Formation energy, net spin moment per atom and volume per atom across crystals that contain ruthenium

Below are the formation energy, net spin moment per atom and volume per atom of 9 crystals that contain ruthenium, each calculated with PBE+U using VASP 6.6.1.

```json
[
  {"crystal": "Eu10Au3Ru", "structure": "P6_3/mmc", "formation energy (eV/atom)": -0.30, "net moment per atom (μB)": 5.298, "volume per atom (Å³)": 33.2},
  {"crystal": "GdRu2GeB", "structure": "Cmcm", "formation energy (eV/atom)": -0.47, "net moment per atom (μB)": 1.466, "volume per atom (Å³)": 16.4},
  {"crystal": "GdAl3Ru", "structure": "Pm-3m", "formation energy (eV/atom)": -0.55, "net moment per atom (μB)": 0.471, "volume per atom (Å³)": 18.1},
  {"crystal": "Ca2MnRuO6", "structure": "P2_1/c", "formation energy (eV/atom)": -2.43, "net moment per atom (μB)": 0.113, "volume per atom (Å³)": 11.6},
  {"crystal": "V3RuO9", "structure": "C2/c", "formation energy (eV/atom)": -2.13, "net moment per atom (μB)": 0.077, "volume per atom (Å³)": 16.3},
  {"crystal": "Sr4MnRuO8", "structure": "Cmmm", "formation energy (eV/atom)": -2.64, "net moment per atom (μB)": 0.071, "volume per atom (Å³)": 14.2},
  {"crystal": "Sr3FeRuO7", "structure": "I4mm", "formation energy (eV/atom)": -2.45, "net moment per atom (μB)": 0.000, "volume per atom (Å³)": 13.5},
  {"crystal": "Gd2Al9RhRu2", "structure": "Cmcm", "formation energy (eV/atom)": -0.68, "net moment per atom (μB)": 0.000, "volume per atom (Å³)": 17.1},
  {"crystal": "Sr3CoRuO7", "structure": "I4mm", "formation energy (eV/atom)": -2.35, "net moment per atom (μB)": 0.000, "volume per atom (Å³)": 13.5}
]
```

For the 5 entries that contain oxygen, the mean net spin moment per atom comes to 0.052 μB. For the others it is 1.809 μB. Crystals with a higher formation energy mostly have a larger net spin moment per atom as well, though not in every case. I note an exception in Gd2Al9RhRu2 and Ca2MnRuO6. The formation energy is -0.68 eV/atom for Gd2Al9RhRu2 and -2.43 eV/atom for Ca2MnRuO6, and the net spin moment per atom is 0.000 μB and 0.113 μB, so the net spin moment per atom of Gd2Al9RhRu2 is smaller.